Calculations with PBEsol in the unnamed plane-wave code gave the volume per atom and density of states near the Fermi level of 14 crystals that contain carbon, which are listed in the table.

<table>
<tr><th>crystal</th><th>volume per atom (Å³)</th><th>DOS within 0.2 eV of the Fermi level (states/eV per atom)</th></tr>
<tr><td>ErRh3C (Pm-3m)</td><td>13.9</td><td>1.1</td></tr>
<tr><td>Si6GeC3 (R3m)</td><td>13.8</td><td>0.2</td></tr>
<tr><td>HfNbC2 (P-6m2)</td><td>12.0</td><td>0.7</td></tr>
<tr><td>Si6SnC3 (Cm)</td><td>13.7</td><td>0.2</td></tr>
<tr><td>Ti3C2 (P-3m1)</td><td>11.8</td><td>0.6</td></tr>
<tr><td>V2W3C5 (P-6m2)</td><td>9.8</td><td>0.5</td></tr>
<tr><td>TiTa3C4 (I4/mmm)</td><td>10.7</td><td>0.3</td></tr>
<tr><td>Ti2AlC (P6_3/mmc)</td><td>13.6</td><td>0.3</td></tr>
<tr><td>HfTiWC2 (R3m)</td><td>12.3</td><td>0.3</td></tr>
<tr><td>Hf3Al2WC2 (P3m1)</td><td>15.3</td><td>0.3</td></tr>
<tr><td>Nb5Al2C3 (R-3m)</td><td>13.7</td><td>0.3</td></tr>
<tr><td>ThZn4C4 (I4/m)</td><td>12.6</td><td>0.8</td></tr>
<tr><td>Zr3Ta2CN4 (I4/mmm)</td><td>11.4</td><td>0.3</td></tr>
<tr><td>Mn3In2Re3C2 (P-4m2)</td><td>13.0</td><td>0.8</td></tr>
</table>

Knowing the density of states near the Fermi level of a crystal here gave no clear indication of its volume per atom. Of all entries, Hf3Al2WC2 had the largest volume per atom, at 15.3 Å³, and V2W3C5 the smallest, at 9.8 Å³.